The table below lists the minimum direct gaps of 12 crystals that contain magnesium, which I calculated with PBE+U in VASP. Structural relaxation was done separately, with PBEsol, before the calculations reported here. Unlike the calculated columns, the mean atomic mass needs nothing beyond the formula. I cannot judge from these calculations whether each of these crystals can be made. Some exist only as calculated structures on paper.

| crystal | minimum direct gap (eV) | mean atomic mass (u) |
|---|---|---|
| RbMgHBr2 (Pmmm) | 4.1 | 54 |
| Mg2ZnO3 (P-3m1) | 3.7 | 27 |
| Mg3Zn2O5 (C2/m) | 3.6 | 28 |
| MgS (P6_3mc) | 3.5 | 28 |
| MgZnO2 (P3m1) | 2.4 | 30 |
| MgZn2O3 (Imm2) | 2.0 | 34 |
| MgZn3O4 (I-42m) | 1.9 | 36 |
| Mg2Zn3Te5 (R3m) | 1.7 | 88 |
| CaMgSc4Se8 (F-43m) | 1.5 | 63 |
| MgRh2O4 (spinel) | 1.2 | 42 |
| MgSc4CdSe8 (F-43m) | 0.7 | 68 |
| MgSc4ZnSe8 (F-43m) | 0.6 | 64 |

RbMgHBr2 has the largest minimum direct gap in the table, at 4.1 eV, and MgSc4ZnSe8 the smallest minimum direct gap, at 0.6 eV. Crystals with a larger minimum direct gap tend to have a lower mean atomic mass, though not in every case. I find that RbMgHBr2 and MgZnO2 break the tendency. RbMgHBr2 has the larger minimum direct gap (4.1 eV to 2.4 eV), while its mean atomic mass, 54 u, is higher than that of MgZnO2, 30 u. Mg2Zn3Te5 and MgRh2O4 do not follow the tendency either. With 1.7 eV against 1.2 eV, Mg2Zn3Te5 has the larger minimum direct gap, but its mean atomic mass is higher, at 88 u compared with 42 u for MgRh2O4. Mean minimum direct gap: 0.9 eV for the 3 crystals that contain selenium, 2.7 eV for the others.